The table lists maximum shift of a host atom and outward shift of the neighbours for 10 point defects in crystals that contain magnesium, calculated with EAM in LAMMPS 22 Jul 2025.

```
crystal   crystal structure                                                                   defect  max. shift of a host atom (Å)  mean outward shift of neighbours (Å)
Mg                     R-3m                               Mg vacancy (site 2 of 2), cell of 26 atoms                          0.018                                 0.015
MgAlAu2            P6_3/mmc                                      Au-on-Al antisite, cell of 32 atoms                          0.026                                -0.025
Mg2Pb             CdI2 type                                      Mg-on-Pb antisite, cell of 27 atoms                          0.032                                -0.030
MgAu              CsCl type                                      Mg-on-Au antisite, cell of 32 atoms                          0.038                                 0.022
Mg5Pb                   R32                                             Pb vacancy, cell of 23 atoms                          0.041                                -0.040
MgCu2           cubic Laves                                      Cu-on-Mg antisite, cell of 24 atoms                          0.051                                -0.043
MgPd3                I4/mmm                                      Pd-on-Mg antisite, cell of 32 atoms                          0.076                                -0.069
MgAl3                  Cmmm                                             Mg vacancy, cell of 31 atoms                          0.105                                -0.059
Mg2Cu3Au               R-3m  Cu vacancy, −0.75% biaxial strain in the (0001) plane, cell of 23 atoms                          0.127                                -0.036
MgAl2                 P-3m1                                             Al vacancy, cell of 26 atoms                          0.254                                -0.053
```

The Mg-on-Au antisite in MgAu has the largest outward shift of the neighbours, at 0.022 Å. The Pd-on-Mg antisite in MgPd3 has the smallest, at -0.069 Å. Maximum shift of a host atom and outward shift of the neighbours tend to move in opposite directions here. Crystals with a larger maximum shift of a host atom mostly show a smaller outward shift of the neighbours. The tendency does not hold for the Mg-on-Au antisite in MgAu compared with the Au-on-Al antisite in MgAlAu2. With maximum shift of a host atom values of 0.038 Å and 0.026 Å, their outward shifts of the neighbours are 0.022 Å and -0.025 Å, so the outward shift of the neighbours of the Mg-on-Au antisite in MgAu is larger. The 3 crystals that contain gold have a mean outward shift of the neighbours of -0.013 Å. For the others the mean is -0.040 Å.